For 9 crystals that contain titanium, we calculated the maximum zone-centre phonon frequency without LO shift, density and mean nearest-neighbour distance with EAM, using LAMMPS, and the results are collected in the table below. Unlike the other columns, the mean atomic mass comes from the formula rather than from the calculations.

```
crystal,structure,mean atomic mass (u),"max. phonon at Γ, no LO shift (cm⁻¹)",density (g/cm³),mean nearest-neighbour distance (Å)
TiPt,CsCl type,121.5,203.93,12.103,2.79
TiW,Cmme,115.9,281.84,11.507,2.74
TiAg2Au,P4/mmm,115.1,207.18,10.912,2.83
TiAg3,Cu3Au type,92.9,222.48,8.916,2.90
Ti2Ta,P3m1,92.2,263.85,8.577,2.83
TiNi2Pt,Heusler,90.1,287.02,11.373,2.58
Ti5Ta,P-62m,70.0,278.49,6.544,2.92
Ti2TaCo6,C222,70.0,315.35,8.798,2.55
Ti2Al3Cu,Cm,40.0,307.46,4.085,2.77
```

- The maximum zone-centre phonon frequency without LO shift ranges from 203.93 cm⁻¹ for TiPt up to 315.35 cm⁻¹ for Ti2TaCo6.
- In general, the maximum zone-centre phonon frequency without LO shift is lower where the mean atomic mass is higher, although the trend is not strict.
- An exception is TiW: its mean atomic mass is higher than that of TiAg3 (115.9 u against 92.9 u), yet its maximum zone-centre phonon frequency without LO shift is higher (281.84 cm⁻¹ against 222.48 cm⁻¹).
- The mean atomic mass of TiW (115.9 u) is close to that of TiAg2Au (115.1 u), whereas their maximum zone-centre phonon frequency without LO shift is clearly different (281.84 cm⁻¹ and 207.18 cm⁻¹).